Covered here: 8 crystals that contain hafnium, each with its mean nearest-neighbour distance, bulk modulus and transverse speed of sound as calculated by PET-OMAD-S in UPET.

<table>
<tr><th>crystal</th><th>structure</th><th>mean nearest-neighbour distance (Å)</th><th>bulk modulus (GPa)</th><th>transverse speed of sound (km/s)</th></tr>
<tr><td>HfTiWN3</td><td>P3m1</td><td>2.16</td><td>288.81</td><td>2.8</td></tr>
<tr><td>Zr2Hf3N5</td><td>Immm</td><td>2.25</td><td>257.69</td><td>3.6</td></tr>
<tr><td>ZrHf2MoN4</td><td>P-6m2</td><td>2.24</td><td>255.50</td><td>3.4</td></tr>
<tr><td>HfTiNbC3</td><td>I4mm</td><td>2.17</td><td>252.67</td><td>4.3</td></tr>
<tr><td>Hf4TiN5</td><td>C2/m</td><td>2.20</td><td>237.77</td><td>3.5</td></tr>
<tr><td>Hf3Nb2Al3</td><td>P6_3/mcm</td><td>2.76</td><td>119.12</td><td>2.4</td></tr>
<tr><td>Zr3HfGa2</td><td>Fmm2</td><td>2.78</td><td>103.28</td><td>2.5</td></tr>
<tr><td>ZrHf3</td><td>Imm2</td><td>3.10</td><td>94.86</td><td>1.9</td></tr>
</table>

Sorting by bulk modulus shows a tendency: the higher the bulk modulus, the smaller the mean nearest-neighbour distance, with some departures. Consider Zr2Hf3N5 and HfTiNbC3. Although the bulk modulus of Zr2Hf3N5 is higher (257.69 GPa against 252.67 GPa), its mean nearest-neighbour distance is larger: 2.25 Å against 2.17 Å. HfTiWN3 has the highest bulk modulus in the table, at 288.81 GPa, and ZrHf3 the lowest, at 94.86 GPa.